This table holds 8 sheets that contain bromine. Each row gives the mean nearest-neighbour distance and layer spacing, calculated with LDA in CP2K.

```
crystal                            form  mean nearest-neighbour distance (Å)  layer spacing (Å)
GeIBr               parallel, I over Ge                                 2.85             6.4456
ZrBrN                          3 layers                                 2.32             8.4828
Ag2IBr     turned 180°, I over a hollow                                 2.73             6.9729
LaBr2                          2 layers                                 3.00             6.6908
TiBrO                          2 layers                                 2.18             7.7100
Ti2BrN2Cl                      2 layers                                 2.15             7.8316
Zn2PBr                         4 layers                                 2.33             6.6589
CdBr2           turned 180°, Br over Br                                 2.76             6.8291
```

As a rule, a larger mean nearest-neighbour distance comes with a smaller layer spacing. The rule is a tendency, not a law. Zn2PBr has a mean nearest-neighbour distance of 2.33 Å and a layer spacing of 6.6589 Å. CdBr2 has a larger mean nearest-neighbour distance, 2.76 Å. Its layer spacing, 6.8291 Å, is nonetheless larger. This pair goes against the trend. The mean nearest-neighbour distance of LaBr2 is 3.00 Å. This is the largest value here. The smallest value belongs to Ti2BrN2Cl, at 2.15 Å. ZrBrN and Zn2PBr have nearly the same mean nearest-neighbour distance, 2.32 Å and 2.33 Å. Their layer spacing differs clearly: 8.4828 Å against 6.6589 Å.